### Data on crystals that contain silicon: density of states near the Fermi level and Fermi velocity

For 17 crystals that contain silicon, the density of states near the Fermi level and Fermi velocity given here were obtained from AM05 calculations carried out with SIESTA 5.4.2. Before these calculations, all structures were relaxed with PBEsol. Unlike the other columns, the mean atomic mass is derived from the formula rather than calculated.

| crystal | structure | DOS within 0.2 eV of the Fermi level (states/eV per atom) | mean atomic mass (u) | mean Fermi velocity (×10⁵ m/s) |
|---|---|---|---|---|
| SiGeSn2 | R3m | 0.168 | 84.53 | 4.7 |
| MnCo2Si | Heusler | 0.319 | 50.22 | 4.9 |
| CoSi2 | fluorite | 0.343 | 38.37 | 7.5 |
| NiRuSi2 | P4/mmm | 0.343 | 53.98 | 4.7 |
| TaNbSi2 | Pmm2 | 0.374 | 82.51 | 6.4 |
| HfTaSi2 | Pmmm | 0.493 | 103.90 | 6.0 |
| TaVSi2 | Pmm2 | 0.503 | 72.02 | 4.4 |
| ZrTaSi2 | Pmmm | 0.512 | 82.09 | 5.8 |
| TiTaSi2 | Pmm2 | 0.546 | 71.25 | 5.0 |
| CrCo2Si | Heusler | 0.620 | 49.49 | 1.7 |
| RuSi2 | I4/mmm | 0.628 | 52.41 | 4.8 |
| VCo2Si | Heusler | 1.252 | 49.22 | 1.8 |
| VNiSi | half-Heusler | 1.343 | 45.91 | 1.4 |
| FeSi | rock salt | 1.413 | 41.97 | 2.5 |
| Co2WSi | Heusler | 1.426 | 82.45 | 2.0 |
| FeSi | zinc blende | 1.535 | 41.97 | 2.0 |
| Co2MoSi | Heusler | 1.699 | 60.48 | 1.8 |

In general, a higher Fermi velocity goes along with a lower density of states near the Fermi level in this set. The tendency does not hold for every pair. HfTaSi2 has the higher Fermi velocity (6.0 ×10⁵ m/s against 4.7 ×10⁵ m/s for SiGeSn2), yet its density of states near the Fermi level of 0.493 states/eV per atom is higher than that of SiGeSn2, at 0.168 states/eV per atom. A further exception concerns ZrTaSi2 and NiRuSi2: ZrTaSi2 has the higher Fermi velocity of the two, 5.8 ×10⁵ m/s against 4.7 ×10⁵ m/s, yet its density of states near the Fermi level is higher than that of NiRuSi2, with 0.512 states/eV per atom compared with 0.343 states/eV per atom. Of all the crystals in the table, Co2MoSi shows the highest density of states near the Fermi level (1.699 states/eV per atom) and SiGeSn2 the lowest (0.168 states/eV per atom).